The table lists densities for 16 crystals of space group P-6m2 that contain ruthenium, calculated with PBE in the unnamed plane-wave code. The mean atomic mass is not a result of the calculations, but follows directly from the chemical formula.

| crystal | mean atomic mass (u) | density (g/cm³) |
|---|---|---|
| Ir3Ru2 | 156 | 18.1 |
| Ir2Ru3 | 138 | 16.2 |
| Ta5Ru | 168 | 15.6 |
| IrRu5 | 116 | 13.9 |
| CoRu3 | 91 | 11.4 |
| AlRu7 | 92 | 11.0 |
| Co3Ru2 | 76 | 10.3 |
| Co2Ru | 73 | 10.1 |
| Ru5B3 | 67 | 10.0 |
| NbRu3C | 82 | 9.7 |
| Ru3B2 | 65 | 9.7 |
| Ru3B5 | 45 | 8.0 |
| Ru2Si | 77 | 7.8 |
| Ru2S3 | 60 | 5.8 |
| Mn2RuN3 | 42 | 4.8 |
| Al5Ru | 39 | 4.1 |

There is a general tendency for a higher mean atomic mass to go with a higher density. A departure from this pattern is seen for Ru2Si and Ru5B3. Their mean atomic masses are 77 u and 67 u, so Ru2Si has the higher mean atomic mass, but the densities are 7.8 g/cm³ and 10.0 g/cm³, so the density of Ru2Si is lower. Each atom in Ru2Si occupies more volume than in Ru5B3, 16.4 Å³ against 11.1 Å³. Since density is the mean atomic mass divided by this volume, the larger volume makes Ru2Si the less dense of the two despite its heavier atoms. Likewise, NbRu3C has the higher mean atomic mass when set against Co2Ru, at 82 u versus 73 u, while its density, at 9.7 g/cm³, is lower than the 10.1 g/cm³ of Co2Ru. Density equals mean atomic mass over volume per atom. The atoms of NbRu3C are heavier than those of Co2Ru, but they also take up more room, 14.0 Å³ compared with 12.0 Å³, and this is what makes NbRu3C the less dense crystal. Of the crystals in the table, 3 contain iridium. Their mean density is 16.1 g/cm³, against 9.1 g/cm³ for the others. Of all the entries, Ir3Ru2 reaches the highest density and Al5Ru the lowest, with 18.1 g/cm³ and 4.1 g/cm³ respectively.